**Computed electron affinity, minimum direct gap and ionisation energy of films that contain indium**

Each row holds one of 8 films that contain indium. The columns give the electron affinity, minimum direct gap and ionisation energy, calculated with HSE06@PBE in GPAW. Atomic positions and cells were relaxed beforehand with r2SCAN.

```
crystal         crystal structure    film  electron affinity (eV)  minimum direct gap (eV)  ionisation energy (eV)
InCl(100)                    Cmcm   4.3 Å                     2.7                    3.295                   6.036
ZnIn2Se4(101)               I-42m   5.1 Å                     4.6                    2.473                   6.796
InAlN2(11-20)                P3m1   6.6 Å                     4.2                    1.912                   6.071
GaIn2AsP2(010)               Imm2  18.4 Å                     3.9                    1.402                   5.328
MgInBr3(001)                 Pnma  15.1 Å                     3.5                    2.920                   6.151
Ga2InP3(10-10)             P6_3mc  10.2 Å                     3.6                    1.829                   5.459
RbInTe2(101)               I4/mcm   5.6 Å                     2.3                    2.788                   4.925
AlInSbP(11-20)               P3m1   4.2 Å                     3.4                    2.506                   5.769
```

The largest value of the minimum direct gap is 3.295 eV, for InCl(100). The smallest is 1.402 eV, for GaIn2AsP2(010). A larger minimum direct gap tends to go with a smaller electron affinity. The rule does not hold for every pair.

ZnIn2Se4(101) and GaIn2AsP2(010) form an exception. The minimum direct gap of ZnIn2Se4(101) is 2.473 eV, against 1.402 eV for GaIn2AsP2(010). The electron affinity of ZnIn2Se4(101) is 4.6 eV, which is larger than the 3.9 eV of GaIn2AsP2(010). For the 3 crystals that contain phosphorus, the minimum direct gap averages 1.912 eV. For all others it averages 2.678 eV.